Calculated Young's modulus and bulk modulus for crystals that contain boron

We have now calculated the Young's modulus and bulk modulus for 17 crystals that contain boron, using MACE-MPA-0 in MACE 0.3.16, and the results are collected in the table.

| crystal | Young's modulus (GPa) | bulk modulus (GPa) |
|---|---|---|
| ReTcB4 (C2/m) | 515.88 | 296.63 |
| VAlB4 (Pmmm) | 386.89 | 295.18 |
| Fe5CoNi2B8 (Pm) | 329.06 | 247.69 |
| CeYIr6B4 (P6/mmm) | 307.34 | 247.25 |
| Mg2FeB6 (C2/m) | 294.65 | 188.01 |
| FeCoNi2B4 (Pm) | 293.46 | 258.96 |
| Nb2BO (R-3m) | 220.72 | 236.59 |
| ScAlGaBN4 (Aem2) | 218.75 | 184.41 |
| BAs (rock salt) | 206.56 | 146.59 |
| AlB3P2N2 (R3m) | 192.45 | 177.63 |
| AgSiBO4 (I-4) | 128.46 | 120.34 |
| Ga2BP3 (P3m1) | 111.20 | 89.93 |
| LaB2BrO4 (P-1) | 85.71 | 66.07 |
| La2B4BrClO8 (P1) | 79.34 | 61.92 |
| InB3Sb2P2 (Pm) | 65.78 | 59.42 |
| ScB3O6 (C2) | 65.39 | 91.04 |
| K2ZrAlBO6 (R3m) | 53.75 | 42.11 |

As a rough rule here, the higher the bulk modulus, the higher the Young's modulus. Compare FeCoNi2B4 with CeYIr6B4. The bulk modulus is higher for FeCoNi2B4 (258.96 GPa against 247.25 GPa), but the Young's modulus of FeCoNi2B4 is lower (293.46 GPa against 307.34 GPa). A further exception is ScB3O6 compared with LaB2BrO4. Although the bulk modulus of ScB3O6 is higher (91.04 GPa versus 66.07 GPa), its Young's modulus is lower (65.39 GPa versus 85.71 GPa).